This table holds calculated values of minimum optical phonon frequency, maximum zone-centre phonon frequency without LO shift, density and Poisson's ratio for 14 crystals that contain tantalum. The calculations used SevenNet-0 and were run in SevenNet 0.13.0.

| crystal | structure | min. optical phonon at Γ (cm⁻¹) | max. phonon at Γ, no LO shift (cm⁻¹) | density (g/cm³) | Poisson's ratio |
|---|---|---|---|---|---|
| Li2TaPO6 | R3 | 192.2 | 938.3 | 5.88 | 0.24 |
| Ba2ScTaO6 | Amm2 | 84.3 | 712.3 | 6.82 | 0.25 |
| HfTaC2 | P-3m1 | 57.5 | 571.3 | 12.93 | 0.28 |
| YTaO4 | P2_1 | 91.0 | 763.9 | 7.54 | 0.30 |
| HfTa2Si6 | C222 | 78.5 | 356.1 | 8.66 | 0.33 |
| LiTaNbAgO6 | R3 | 67.7 | 875.8 | 6.68 | 0.33 |
| TaMoN2 | P-3m1 | 80.8 | 816.3 | 11.98 | 0.34 |
| Ta5MoC6 | C2/m | 47.0 | 600.3 | 13.33 | 0.35 |
| Ta2VCN2 | P3m1 | 70.0 | 590.6 | 11.77 | 0.35 |
| TaNb3N4 | Imm2 | 80.4 | 509.3 | 9.77 | 0.36 |
| HfTaO4 | P-4m2 | 77.2 | 552.6 | 10.60 | 0.36 |
| TaWMoAs3 | P3m1 | 69.5 | 253.1 | 11.26 | 0.37 |
| YTaPt2 | Amm2 | 56.4 | 169.3 | 14.20 | 0.40 |
| Li2TaNbSe6 | R3 | 50.0 | 256.0 | 5.57 | 0.41 |

The table shows a tendency for the Poisson's ratio to drop as the maximum zone-centre phonon frequency without LO shift rises. TaMoN2 and HfTaC2 go against this tendency. TaMoN2 has the higher maximum zone-centre phonon frequency without LO shift (816.3 cm⁻¹ against 571.3 cm⁻¹), yet its Poisson's ratio, 0.34, is higher than that of HfTaC2, 0.28. At the top of the Poisson's ratio range stands Li2TaNbSe6 with 0.41. At the bottom stands Li2TaPO6 with 0.24.